## The formation energy, elastic constant C44 and volume per atom of crystals of three elements from calculation

The table below collects the formation energy, elastic constant C44 and volume per atom of 18 crystals of three elements, all of which were calculated at the PBEsol level with GPAW.

| crystal | structure | formation energy (eV/atom) | C44 (GPa) | volume per atom (Å³) |
|---|---|---|---|---|
| NaAuTe | P6_3/mmc | -0.50 | 6 | 26.07 |
| Ca3GeO | Pm-3m | -1.61 | 52 | 20.51 |
| Li2MgPb | P6_3/mmc | -0.26 | 14 | 22.13 |
| CoNiSn2 | P4/mmm | 0.02 | 20 | 15.15 |
| Lu2MgIn | Heusler | -0.28 | 64 | 23.83 |
| Ge2SeS | P4/mmm | -0.26 | 33 | 20.25 |
| LiTlGe | P6_3mc | -0.08 | 19 | 21.55 |
| Sc3PbB | Pm-3m | -0.57 | 62 | 19.80 |
| ScAuSn | half-Heusler | -0.84 | 61 | 22.03 |
| SrZrO3 | cubic perovskite | -3.34 | 76 | 14.03 |
| Ti3TaC4 | Pm-3m | -0.90 | 188 | 10.22 |
| CsNa2Bi | Heusler | -0.37 | 7 | 33.59 |
| Al2CoRu | Heusler | -0.62 | 132 | 12.35 |
| ZrZn2In | P4/mmm | -0.34 | 73 | 17.59 |
| BaPbS2 | R-3m | -1.32 | 41 | 28.79 |
| SrMgSi | P4/nmm | -0.43 | 33 | 25.21 |
| BaMg2Bi2 | P-3m1 | -0.65 | 26 | 33.45 |
| Sc3InB | Pm-3m | -0.42 | 53 | 19.89 |

Of the crystals in the table, Ti3TaC4 has the highest elastic constant C44, at 188 GPa, while NaAuTe has the lowest, at 6 GPa. In most of these crystals a higher elastic constant C44 is matched by a smaller volume per atom, although this holds as a tendency rather than a rule. One pair that goes against it is Lu2MgIn and CoNiSn2. Although Lu2MgIn has the higher elastic constant C44, 64 GPa compared with 20 GPa, its volume per atom of 23.83 Å³ is larger than the 15.15 Å³ of CoNiSn2.